# Minimum direct gaps of crystals that contain tin

Here we compare minimum direct gaps for 10 crystals that contain tin. The values come from calculations with mBJ, run in VASP. All structures come from an earlier relaxation with r2SCAN. One column is different. The mean atomic mass comes from the formula, not from the calculations.

<table>
<tr><th>crystal</th><th>mean atomic mass (u)</th><th>minimum direct gap (eV)</th></tr>
<tr><td>Si3SnO8 (Cmmm)</td><td>27.58</td><td>4.968</td></tr>
<tr><td>SrSnO3 (cubic perovskite)</td><td>50.87</td><td>3.565</td></tr>
<tr><td>Si3Sn3N8 (R3)</td><td>39.46</td><td>2.467</td></tr>
<tr><td>SnS2 (Fd-3m)</td><td>60.94</td><td>2.120</td></tr>
<tr><td>HfSnO4 (P2_1/c)</td><td>60.20</td><td>4.250</td></tr>
<tr><td>CdAg2SnTe3S (Cc)</td><td>107.71</td><td>0.427</td></tr>
<tr><td>CdGe2SnO7 (C2)</td><td>44.40</td><td>4.111</td></tr>
<tr><td>Sn2Sb2Te3S2 (Cm)</td><td>103.10</td><td>0.390</td></tr>
<tr><td>CaSnO3 (cubic perovskite)</td><td>41.36</td><td>4.237</td></tr>
<tr><td>ZrIn2SnO6 (R32)</td><td>53.56</td><td>2.069</td></tr>
</table>

Look at minimum direct gap and mean atomic mass side by side. A larger minimum direct gap usually comes with a lower mean atomic mass. Not every crystal fits. HfSnO4 has a larger minimum direct gap than Si3Sn3N8 (4.250 eV against 2.467 eV), but a higher mean atomic mass (60.20 u against 39.46 u). Group the crystals by whether they contain sulfur. There are 3 that do, with a mean minimum direct gap of 0.979 eV. The others have a mean of 3.667 eV. Si3SnO8 has the largest minimum direct gap in the table, at 4.968 eV. Sn2Sb2Te3S2 has the smallest minimum direct gap, at 0.390 eV.